## Calculated mean nearest-neighbour distance, band gap and work function of sheets that contain selenium

For 9 sheets that contain selenium, the mean nearest-neighbour distance, band gap and work function were calculated with GPAW at the PBE level. The results are given in the table.

```
crystal	mean nearest-neighbour distance (Å)	band gap (eV)	work function (eV)
FeSe	2.3112	0.000	4.376
Hf2Te3Se	2.7894	0.000	4.766
ReSnSe2S2	2.4777	0.000	5.313
VWSe4	2.5210	0.000	5.343
TaBiSe4	2.6391	0.000	5.511
TiSn2Se6	2.6450	0.000	5.677
Nb2Mo2Se3S5	2.4623	0.000	5.754
MoSnSe2S2	2.5010	0.000	5.770
HfGe3Se6S2	2.5589	0.000	5.806
```

The mean nearest-neighbour distance ranges from 2.3112 Å for FeSe to 2.7894 Å for Hf2Te3Se. Within this table, the mean nearest-neighbour distance shows no recognisable trend with the work function.